The table lists the volume per atom and basal-plane Drude plasma energy of 10 crystals that contain aluminium, calculated with r2SCAN in the unnamed plane-wave code.

```
crystal,structure,volume per atom (Å³),basal-plane Drude plasma energy (eV)
TiAlRu2,P4/mmm,13.850,5.40
AlWCN,P3m1,11.817,3.04
ZrHfAlN3,I4mm,10.885,6.46
Sc3AlCu2,P4/mmm,17.776,4.51
TiAlCu,I4mm,14.273,3.62
TiAl2Cu,P4/mmm,14.455,4.41
TaAl3Rh2,P4mm,14.492,2.56
AlCuAg2,P3m1,15.399,7.20
AlCo2Si2,P-3m1,12.034,4.85
Al2PtW,P4/mmm,14.560,6.27
```

The volume per atom and the basal-plane Drude plasma energy show no clear relation in this table. Of all entries, Sc3AlCu2 reaches the largest volume per atom with 17.776 Å³, while ZrHfAlN3 stays at 10.885 Å³, the smallest value listed.